# A comparison of minimum optical phonon frequency, mean nearest-neighbour distance and shear modulus in crystals of four elements

The table gives calculated values of the minimum optical phonon frequency, mean nearest-neighbour distance and shear modulus for 18 crystals of four elements. The calculations were done in MACE with MACE-MPA-0.

```
crystal,structure,min. optical phonon at Γ (cm⁻¹),mean nearest-neighbour distance (Å),shear modulus (GPa)
HfSi2SnO8,Immm,68,1.851,128.1
HfSiGe2O8,C2/m,97,1.861,126.5
Lu2TaNbO8,C2,100,1.969,70.4
ScAl3Cd2O8,R-3m,121,1.992,64.6
TiMn2SnO6,R3,137,2.026,64.5
Cr4AlGaB4,Cmmm,141,2.029,144.9
VCuSO2,P4/mmm,-209,2.118,52.1
Mg2ZnCuO4,P4mm,107,2.123,63.9
AlGa2As2N,Pm,61,2.197,32.6
TaNb2CN2,C2/m,-101,2.205,78.1
Ba2YTaO6,P4/mmm,-233,2.242,70.2
Co2NiRuSi8,R3m,68,2.330,40.7
Ni3Pt3Si2Ge,Pm,62,2.362,41.8
AlGa4BAs6,Cm,65,2.365,33.2
Al2FeCo4Mo,R-3m,116,2.487,61.5
CaCu2PbSe4,I-4,40,2.532,4.5
Na2MnCoAs2,P-4m2,86,2.601,22.0
Li4GaIn2Sb,R-3m,38,2.862,12.0
```

The shear modulus ranges from 4.5 GPa for CaCu2PbSe4 up to 144.9 GPa for Cr4AlGaB4. On the whole, the mean nearest-neighbour distance tends to be smaller where the shear modulus is higher. An exception is Al2FeCo4Mo: its shear modulus is higher than that of AlGa2As2N (61.5 GPa against 32.6 GPa), yet its mean nearest-neighbour distance is larger (2.487 Å against 2.197 Å). If the table is split, the 3 crystals that contain arsenic give a mean shear modulus of 29.3 GPa, and the remaining crystals give 68.3 GPa.

It is worth explaining the negative values in the phonon table. They are imaginary frequencies, and an imaginary frequency indicates that the structure is unstable in its current form.